Calculations with r2SCAN in the unnamed code provide the work function and density of states near the Fermi level of the 10 sheets that contain selenium gathered in the table below. The crystal structures used here had been relaxed beforehand with PBE+D3(BJ).

| crystal | form | work function (eV) | DOS within 0.2 eV of the Fermi level (states/eV per atom) |
|---|---|---|---|
| ReWSe4 | 2 layers | 4.23 | 0.383 |
| ReMoSe4 | single layer | 4.47 | 0.408 |
| Bi3Se4 | single layer | 4.57 | 0.347 |
| ZrTeSe | single layer | 4.93 | 0.190 |
| Ta3VSe8 | 2 layers | 4.99 | 0.396 |
| VSe2 | single layer | 5.01 | 0.433 |
| TiSe2 | 4 layers | 5.49 | 0.234 |
| TaMoSe4 | 3 layers | 5.62 | 0.538 |
| NbMoSe4 | 2 layers | 5.67 | 0.565 |
| ZrSnSe4 | 4 layers | 6.08 | 0.193 |

As far as this set of crystals is concerned, the density of states near the Fermi level gives no clear indication of the work function. Among these crystals the work function is largest for ZrSnSe4, at 6.08 eV, and smallest for ReWSe4, at 4.23 eV. ZrTeSe, with a density of states near the Fermi level of 0.190 states/eV per atom, and ZrSnSe4, with 0.193 states/eV per atom, are hardly to be told apart by this measure, but their work functions, 4.93 eV and 6.08 eV, are clearly different.